**Sheets that contain hafnium and their effective electron mass, effective hole mass and mean nearest-neighbour distance**

Below you will find 8 sheets that contain hafnium. Their effective electron mass, effective hole mass and mean nearest-neighbour distance were computed with PBE+D3(BJ) in VASP 6.6.1.

\begin{tabular}{lrrrr}
\hline
crystal & form & electron mass (mₑ) & hole mass (mₑ) & mean nearest-neighbour distance (Å) \\
\hline
ZrHfN2Cl2 & 2 layers & 0.616 & 1.9 & 2.33 \\
HfNCl & single layer & 0.362 & 0.4 & 2.32 \\
ZrHfSe2S2 & single layer & 0.376 & 0.2 & 2.59 \\
Hf2TiS6 & 2 layers & 0.542 & 0.2 & 2.47 \\
ZrHf3N4Cl4 & 2 layers & 0.629 & 2.4 & 2.32 \\
Hf2TiSnS8 & single layer & 0.358 & 0.4 & 2.49 \\
Hf3SeS5 & 3 layers & 0.418 & 0.3 & 2.55 \\
HfPtSe2S2 & single layer & 0.424 & 0.3 & 2.48 \\
\hline
\end{tabular}

If you compare pairs of crystals, the one with the larger effective hole mass mostly has the smaller mean nearest-neighbour distance. Not every pair follows this. For Hf2TiSnS8 the effective hole mass is 0.4 mₑ and the mean nearest-neighbour distance is 2.49 Å. For Hf2TiS6 they are 0.2 mₑ and 2.47 Å. So the larger effective hole mass here comes with the larger mean nearest-neighbour distance.